We used GPAW with HSE06@PBE to calculate the minimum direct gap and ionisation energy of 11 films with (110) faces. The table shows what came out. All crystal structures come from an earlier relaxation with PBEsol.

| crystal | crystal structure | film | minimum direct gap (eV) | ionisation energy (eV) |
|---|---|---|---|---|
| Pb5TeSe4(110) | C2/m | 8.2 Å | 1.361 | 4.9 |
| ZnSnSbP(110) | – | 9 Å, P at the surface | 0.939 | 5.1 |
| Al3P2N(110) | – | 12 Å, N at the surface | 1.318 | 5.3 |
| InP(110) | zinc blende | 8.3 Å | 1.968 | 5.6 |
| CdTe(110) | zinc blende | 13.8 Å | 1.960 | 5.6 |
| GaP(110) | zinc blende | 17.3 Å | 2.399 | 5.7 |
| Ga3AsP2(110) | Cmc2_1 | 3.8 Å | 2.932 | 6.1 |
| CdSe(110) | zinc blende | 8.6 Å | 2.155 | 6.3 |
| GaAgSe2(110) | I-42d | 8.4 Å | 2.368 | 6.4 |
| NaBr(110) | rock salt | 16.7 Å | 4.818 | 6.8 |
| ZnCl2(110) | I-42d | 7.8 Å | 5.363 | 8.8 |

Looking at the ionisation energy, the two ends are ZnCl2(110) (8.8 eV) and Pb5TeSe4(110) (4.9 eV). Most of the time, the crystals whose minimum direct gap is larger are also the ones whose ionisation energy is higher. GaP(110) and CdSe(110) depart from this pattern. The minimum direct gap is larger for GaP(110) (2.399 eV) than for CdSe(110) (2.155 eV), yet the ionisation energy of GaP(110), at 5.7 eV, is lower than the 6.3 eV found for CdSe(110). Ga3AsP2(110) and GaAgSe2(110) also break the pattern: Ga3AsP2(110) has the larger minimum direct gap (2.932 eV against 2.368 eV), yet its ionisation energy of 6.1 eV is lower than the 6.4 eV of GaAgSe2(110).